Each row gives one of 9 sheets that contain bismuth, with the layer spacing, ionisation energy and electron affinity calculated with LDA in CP2K.

| crystal | form | layer spacing (Å) | ionisation energy (eV) | electron affinity (eV) |
|---|---|---|---|---|
| Bi5SbTe9 | 2 layers | 10.08 | 5.2 | 4.678 |
| Bi2Te3 | parallel, Te over a deeper Te | 10.06 | 5.2 | 4.692 |
| Bi2Te2Se | 2 layers | 9.91 | 5.3 | 4.808 |
| Bi2Te2S | 2 layers | 9.60 | 5.3 | 4.761 |
| BiSbTeSe2 | parallel, Se over Bi | 9.90 | 5.4 | 4.817 |
| Bi2TeSe2 | 3 layers | 9.49 | 5.6 | 5.015 |
| InBiSe3 | 2 layers | 9.23 | 5.7 | 5.353 |
| Bi2Se3 | turned 180°, Se over Bi | 9.51 | 5.7 | 5.223 |
| YBiI6 | 2 layers | 6.72 | 6.6 | 3.735 |

In most cases, a crystal with a larger layer spacing has a lower ionisation energy. BiSbTeSe2 has a larger layer spacing than Bi2Te2S (9.90 Å against 9.60 Å). Its ionisation energy, at 5.4 eV, is nevertheless higher than the 5.3 eV of Bi2Te2S. Of the crystals listed, Bi5SbTe9 has the largest layer spacing, at 10.08 Å, and YBiI6 the smallest, at 6.72 Å.